For 10 crystals of space group P2_1/c that contain oxygen, the band gaps given below were obtained from r2SCAN calculations performed in the unnamed plane-wave code. Before these calculations, all structures were relaxed with PBE. Unlike the other quantities, the mean atomic mass is obtained from the formula rather than from the calculations.

\begin{tabular}{lrr}
\hline
crystal & band gap (eV) & mean atomic mass (u) \\
\hline
TiSe2O6 & 2.8 & 33.53 \\
TiRuO4 & 0.0 & 35.49 \\
GeSe2O6 & 3.7 & 36.29 \\
ZrO2 & 4.1 & 41.07 \\
SnSe2O6 & 3.6 & 41.41 \\
HfSe2O6 & 4.7 & 48.05 \\
TiTaO4 & 0.0 & 48.80 \\
La2NiSnO6 & 2.5 & 55.12 \\
HfO2 & 4.5 & 70.16 \\
WO2 & 0.0 & 71.95 \\
\hline
\end{tabular}

Although the mean atomic mass of HfSe2O6 (48.05 u) is close to that of TiTaO4 (48.80 u), the band gap is 4.7 eV for HfSe2O6 and 0.0 eV for TiTaO4. The band gap shows no systematic dependence on the mean atomic mass among these crystals. Averaged over the 3 crystals that contain titanium, the band gap is 0.9 eV. For the remaining crystals, the mean is 3.3 eV.